# Density of states near the Fermi level, volume per atom and formation energy of crystals of three elements

PBEsol calculations with VASP were performed for 9 crystals of three elements, and the resulting density of states near the Fermi level, volume per atom and formation energy are given in the table.

```
crystal   structure  DOS within 0.2 eV of the Fermi level (states/eV per atom)  volume per atom (Å³)  formation energy (eV/atom)
Ti2Al5Mo       Pmm2                                                      0.597                  15.3                      -0.330
TlAuGe       P6_3mc                                                      0.441                  22.0                       0.106
CoRu2Si6      P-3m1                                                      0.419                  14.0                      -0.409
WMoC         I4_1md                                                      0.399                  12.2                      -0.090
Zn4Ni3Cu     I4/mmm                                                      0.366                  11.7                      -0.227
Ta2Nb4C3         Cm                                                      0.332                  13.7                      -0.593
Al4Ni3Ag     P4/mmm                                                      0.323                  12.7                      -0.537
Hf3TiN4        R-3m                                                      0.309                  10.9                      -1.957
Mg2WB6       P6/mmm                                                      0.248                   9.1                      -0.220
```

The highest density of states near the Fermi level is found for Ti2Al5Mo (0.597 states/eV per atom), the lowest for Mg2WB6 (0.248 states/eV per atom). Crystals with a higher density of states near the Fermi level tend to show a larger volume per atom as well. An exception is provided by WMoC and Ta2Nb4C3: WMoC has the higher density of states near the Fermi level (0.399 states/eV per atom against 0.332 states/eV per atom), yet its volume per atom is smaller (12.2 Å³ against 13.7 Å³).